## Crystals of space group Cm compared by band gaps

The table lists the band gaps of 6 crystals of space group Cm, calculated with PBE+D3(BJ) in GPAW 26.7.0. We obtain the mean atomic mass from the formula, not from the calculations.

| crystal | band gap (eV) | mean atomic mass (u) |
|---|---|---|
| Mg2BrCl3 | 5.0 | 39.1 |
| MgSnO2 | 2.4 | 43.8 |
| Mo4SeS7 | 0.7 | 57.3 |
| Ta2PdP3F3 | 0.3 | 68.7 |
| ZrHf3Te4Se3S | 0.0 | 117.2 |
| Ti2As3P2I3 | 0.0 | 76.3 |

Crystals with a larger band gap mostly have a lower mean atomic mass.